For 14 crystals of three elements, maximum zone-centre phonon frequency without LO shift, mean nearest-neighbour distance and minimum optical phonon frequency were calculated with LDA in CP2K and are given in the table.

| crystal | max. phonon at Γ, no LO shift (cm⁻¹) | mean nearest-neighbour distance (Å) | min. optical phonon at Γ (cm⁻¹) |
|---|---|---|---|
| MgSiN2 (R3m) | 1063.3 | 1.77 | 205.05 |
| SiSnC (C2/m) | 1004.7 | 1.88 | 116.55 |
| Si4SnC5 (P3m1) | 931.2 | 1.88 | 110.91 |
| ScAl3N4 (Pm-3m) | 729.8 | 2.07 | 259.79 |
| P2Se2O (P4/nmm) | 470.4 | 2.23 | -367.78 |
| Si5GeSn2 (P-42m) | 445.4 | 2.42 | 73.95 |
| VAlFe2 (Heusler) | 395.3 | 2.42 | 244.37 |
| TiVSi2 (P4/mmm) | 451.7 | 2.44 | 115.23 |
| Al2SbP (P-4m2) | 391.3 | 2.45 | 97.65 |
| Ga2SbAs (R3m) | 258.1 | 2.49 | 51.12 |
| Zr3TiSe8 (P-43m) | 260.0 | 2.58 | -48.63 |
| Ti2SiGe (Pmmm) | 377.4 | 2.58 | 81.69 |
| Ga2InSb3 (I-4m2) | 215.0 | 2.66 | 43.45 |
| Bi2Te2S (R3m) | 199.2 | 2.96 | 44.53 |

- In mean nearest-neighbour distance, the table spanned 1.77 Å (MgSiN2) to 2.96 Å (Bi2Te2S).
- Where the maximum zone-centre phonon frequency without LO shift was higher, the mean nearest-neighbour distance was mostly smaller.
- The comparison of TiVSi2 with VAlFe2 ran the other way. With 451.7 cm⁻¹ against 395.3 cm⁻¹, TiVSi2 had the higher maximum zone-centre phonon frequency without LO shift, yet its mean nearest-neighbour distance of 2.44 Å was larger than the 2.42 Å of VAlFe2.

Negative values in the phonon table stood for imaginary frequencies. Where they appeared, the structure was not stable in the form given.